The electron affinity and band gap of 6 films with (100) faces that contain sulfur were determined by HSEsol calculations in VASP and are presented below. The crystal structures were relaxed beforehand with PBE.

```
crystal	crystal structure	film	electron affinity (eV)	band gap (eV)
AuPS4(100)	I-4	16.4 Å	5.51	0.86
In2TeS(100)	Pmn2_1	8.5 Å	4.10	1.82
ZnCd2S3(100)	I-4m2	8.1 Å	3.96	2.72
CuBiSCl2(100)	Cmcm	8.0 Å	4.39	1.97
SnPb4SeS4(100)	I4mm	4.3 Å	3.07	2.22
PdPtS2(100)	P2/m	9.2 Å	5.13	1.11
```

The electron affinity ranges from 3.07 eV for SnPb4SeS4(100) to 5.51 eV for AuPS4(100). The electron affinity generally runs counter to the band gap, being smaller in crystals whose band gap is larger. One departure from the trend concerns ZnCd2S3(100) and SnPb4SeS4(100): the band gap of ZnCd2S3(100) is larger (2.72 eV versus 2.22 eV), yet its electron affinity (3.96 eV) is larger than that of SnPb4SeS4(100) (3.07 eV).